**Calculated band gap and minimum optical phonon frequency: crystals that contain silicon**

Here 13 crystals that contain silicon are listed with band gap and minimum optical phonon frequency. These values were calculated in tblite with GFN1-xTB.

<table>
<tr><th>crystal</th><th>band gap (eV)</th><th>min. optical phonon at Γ (cm⁻¹)</th></tr>
<tr><td>Si3SnC4 (P-43m)</td><td>2.10</td><td>189</td></tr>
<tr><td>ZrSi4GeN8 (R3m)</td><td>1.58</td><td>157</td></tr>
<tr><td>Si2GeN4 (Imma)</td><td>1.29</td><td>108</td></tr>
<tr><td>ZrSi5N8 (R-3m)</td><td>1.29</td><td>154</td></tr>
<tr><td>Si2Ge (I-4m2)</td><td>0.37</td><td>82</td></tr>
<tr><td>Si4Ge5Pb (I-4m2)</td><td>0.19</td><td>34</td></tr>
<tr><td>ZnW6SiSe6 (P-6)</td><td>0.00</td><td>-248</td></tr>
<tr><td>Si4Ge2SnC3 (P3m1)</td><td>0.00</td><td>31</td></tr>
<tr><td>Si5Ge3C4 (P3m1)</td><td>0.00</td><td>-483</td></tr>
<tr><td>Si5Ge3SnC3 (P3m1)</td><td>0.00</td><td>42</td></tr>
<tr><td>TaSi4Ge5 (I-4m2)</td><td>0.00</td><td>22</td></tr>
<tr><td>Si7Sn (I-42m)</td><td>0.00</td><td>84</td></tr>
<tr><td>Si2Ge7Sn (R3m)</td><td>0.00</td><td>30</td></tr>
</table>

- In most pairs of crystals, the one with the higher minimum optical phonon frequency also has the larger band gap.
- Compare Si7Sn with Si4Ge5Pb. The minimum optical phonon frequency of Si7Sn is higher: 84 cm⁻¹ against 34 cm⁻¹. The band gap of Si7Sn is smaller: 0.00 eV against 0.19 eV.
- Split the table by whether the crystals contain nitrogen. The 3 that do have a mean minimum optical phonon frequency of 140 cm⁻¹. The others have a mean of -22 cm⁻¹.
- The minimum optical phonon frequency ranges from -483 cm⁻¹ for Si5Ge3C4 to 189 cm⁻¹ for Si3SnC4.

Imaginary phonon frequencies are listed here as negative numbers. Where one appears, the structure is not stable in this form.